## Results for films that contain sodium: minimum direct gap and ionisation energy

This table lists the minimum direct gap and ionisation energy of 15 films that contain sodium, as calculated with PBE in VASP. Relaxation of the structures had been done with PBEsol in advance.

| crystal | crystal structure | film | minimum direct gap (eV) | ionisation energy (eV) |
|---|---|---|---|---|
| Na3Li2Cl5(001) | – | 14 Å, Li at the surface | 5.1 | 7.16 |
| Na2CdCl4(010) | Pbam | 5.9 Å | 4.1 | 7.01 |
| NaCl(001) | – | 14 Å, Na at the surface | 5.1 | 6.69 |
| Na3SbSe4(001) | I-43m | 7.4 Å | 1.6 | 5.94 |
| Na3Ag2Cl5(001) | – | 14 Å, Ag at the surface | 3.1 | 5.77 |
| NaAgBrCl(11-20) | R3m | 8.1 Å | 2.4 | 5.56 |
| K2Na3Cl5(001) | – | 14 Å, K at the surface | 4.7 | 5.54 |
| Cs2NaBr3(11-20) | P-3m1 | 9.5 Å | 3.9 | 5.51 |
| Na2HCl(11-20) | R-3m | 7.4 Å | 3.3 | 4.82 |
| NaBiS2(11-20) | R-3m | 8.0 Å | 2.0 | 4.74 |
| NaAgO(110) | half-Heusler | 3.9 Å | 1.7 | 4.73 |
| NaLiS2(010) | C2/m | 11.4 Å | 1.4 | 4.73 |
| NaLaCd4P4(100) | P2/m | 7.0 Å | 1.1 | 4.26 |
| Na3LiS4(11-20) | P-6m2 | 10.8 Å | 1.2 | 4.20 |
| RbNaLi2O2(100) | Pmn2_1 | 3.4 Å | 1.5 | 2.83 |

In most cases, the crystals whose ionisation energy is higher also have a larger minimum direct gap. Na3SbSe4(001) and Na2HCl(11-20) go against this tendency. The ionisation energy of Na3SbSe4(001) is higher (5.94 eV against 4.82 eV), but its minimum direct gap is smaller (1.6 eV against 3.3 eV). With almost equal ionisation energy (5.56 eV for NaAgBrCl(11-20), 5.54 eV for K2Na3Cl5(001)), the two still differ clearly in minimum direct gap: 2.4 eV and 4.7 eV.